This page collects calculated values of effective electron mass and volume per atom for 13 crystals of space group P4mm. All calculations were carried out in Quantum ESPRESSO 7.5 with LDA.

| crystal | electron mass (mₑ) | volume per atom (Å³) |
|---|---|---|
| CaTiO3 | 0.60 | 11.21 |
| SrTiO3 | 0.53 | 11.43 |
| BaTiO3 | 0.56 | 12.36 |
| Sr2HfTiO6 | 0.62 | 12.56 |
| ZrTiGe2O6 | 0.44 | 12.59 |
| Cr2Ag6BrClO8 | 1.74 | 14.87 |
| Na6Cr2BrClO8 | 2.37 | 15.12 |
| SrSnO2 | 0.36 | 15.88 |
| CaSnO2 | 0.35 | 16.51 |
| YBiCl2O2 | 0.28 | 16.66 |
| BaCaCl2F2 | 0.57 | 18.81 |
| CsYO2 | 0.82 | 19.93 |
| CsLaO2 | 0.70 | 20.46 |

No clear relation between the volume per atom and the effective electron mass is apparent in this table. Averaged over the 5 crystals that contain titanium, the volume per atom is 12.03 Å³. The remaining crystals average 17.28 Å³. Going down the group, the volume per atom grows with every step (CaTiO3 11.21 Å³, SrTiO3 11.43 Å³, BaTiO3 12.36 Å³).

LDA usually gives volumes slightly smaller than measured ones, and so densities that are slightly too high.